## Results for crystals of space group P4/mmm that contain copper: formation energy, density of states near the Fermi level and lattice parameter a

Below are the formation energy, density of states near the Fermi level and lattice parameter a for 9 crystals of space group P4/mmm that contain copper. I obtained every value from r2SCAN-L calculations run in VASP.

```json
[
  {"crystal": "Ti3AlCu2", "formation energy (eV/atom)": -0.1767, "DOS within 0.2 eV of the Fermi level (states/eV per atom)": 1.057, "a (Å)": 2.817},
  {"crystal": "Ti2CuW", "formation energy (eV/atom)": -0.0495, "DOS within 0.2 eV of the Fermi level (states/eV per atom)": 1.012, "a (Å)": 3.185},
  {"crystal": "FeCu", "formation energy (eV/atom)": 0.1487, "DOS within 0.2 eV of the Fermi level (states/eV per atom)": 0.760, "a (Å)": 2.524},
  {"crystal": "Nb3AlCu2", "formation energy (eV/atom)": -0.0722, "DOS within 0.2 eV of the Fermi level (states/eV per atom)": 0.669, "a (Å)": 2.788},
  {"crystal": "Sc3AlCu2", "formation energy (eV/atom)": -0.3453, "DOS within 0.2 eV of the Fermi level (states/eV per atom)": 0.632, "a (Å)": 3.261},
  {"crystal": "AlCu2Mo3", "formation energy (eV/atom)": 0.1125, "DOS within 0.2 eV of the Fermi level (states/eV per atom)": 0.585, "a (Å)": 2.655},
  {"crystal": "Al3Cu2Rh", "formation energy (eV/atom)": -0.4798, "DOS within 0.2 eV of the Fermi level (states/eV per atom)": 0.353, "a (Å)": 3.026},
  {"crystal": "SrCuO2", "formation energy (eV/atom)": -1.8978, "DOS within 0.2 eV of the Fermi level (states/eV per atom)": 0.186, "a (Å)": 3.928},
  {"crystal": "CaCuO2", "formation energy (eV/atom)": -1.9660, "DOS within 0.2 eV of the Fermi level (states/eV per atom)": 0.182, "a (Å)": 3.852}
]
```

On the whole, a lower formation energy is mostly found in the crystals whose lattice parameter a is larger. I note an exception in Ti2CuW compared with Ti3AlCu2: its lattice parameter a is larger (3.185 Å versus 2.817 Å), while its formation energy is higher (-0.0495 eV/atom versus -0.1767 eV/atom). The lattice parameter a ranges from 2.524 Å for FeCu to 3.928 Å for SrCuO2.